UPET 0.3.1 calculations with PET-OMAD-S supplied the volume per atom, minimum optical phonon frequency and maximum zone-centre phonon frequency without LO shift of the 11 crystals of two elements tabulated below. Only the formula is needed for the mean atomic mass, which is therefore not a result of the calculations.

| crystal | volume per atom (Å³) | mean atomic mass (u) | min. optical phonon at Γ (cm⁻¹) | max. phonon at Γ, no LO shift (cm⁻¹) |
|---|---|---|---|---|
| CuIr (P-1) | 13.520 | 127.88 | 31.2 | 321.74 |
| TaTe4 (P4/mcc) | 28.844 | 138.27 | 66.3 | 181.57 |
| GeSn (NiAs type) | 23.583 | 95.67 | 67.2 | 140.09 |
| Ru3Sb4 (C2/m) | 19.453 | 112.89 | 79.3 | 236.16 |
| TaSe4 (P4/mcc) | 22.015 | 99.37 | 87.2 | 222.49 |
| Si13Sn (R3) | 20.844 | 34.56 | 99.5 | 495.96 |
| SrBr2 (fluorite) | 32.483 | 82.48 | 104.6 | 110.55 |
| Ir3Si2 (P-3m1) | 14.023 | 126.57 | 134.5 | 384.21 |
| Nb2Mo (CdI2 type) | 16.712 | 93.92 | 148.6 | 186.55 |
| NbAl5 (P6_322) | 15.917 | 37.97 | 150.8 | 359.63 |
| YB2 (P6/mmm) | 11.829 | 36.84 | 349.1 | 619.51 |

In most cases, a crystal whose maximum zone-centre phonon frequency without LO shift is higher has a smaller volume per atom. Compared with CuIr, Si13Sn has a higher maximum zone-centre phonon frequency without LO shift, 495.96 cm⁻¹ against 321.74 cm⁻¹. Even so, its volume per atom of 20.844 Å³ is larger than that of CuIr, 13.520 Å³. SrBr2 shows the largest volume per atom in the table (32.483 Å³), while YB2 shows the smallest (11.829 Å³).